Calculated with r2SCAN+D4 in VASP, the volume per atom, density and band gap of 8 crystals of two elements are collected in the table below.

```
crystal     structure  volume per atom (Å³)  density (g/cm³)  band gap (eV)
CuAu3      Cu3Au type                 15.99            16.99            0.0
Cu2O            Pn-3m                 12.74             6.22            0.8
CuI       zinc blende                 26.87             5.88            1.7
GaP              R-3m                 20.06             4.17            1.0
SeS3            Im-3m                 18.11             4.01            0.0
Rb2Se    antifluorite                 43.10             3.21            2.2
SiO2           P3_121                 12.42             2.68            6.7
P2O3            Fd-3m                 16.55             2.21            4.6
```

No clear relation between density and volume per atom can be seen in this table. Throughout, the density is taken as the mean atomic mass divided by the volume per atom, with masses in u, volumes in Å³, and a factor of 1.6605 for conversion to g/cm³. Volume per atom ranges from 12.42 Å³ for SiO2 to 43.10 Å³ for Rb2Se.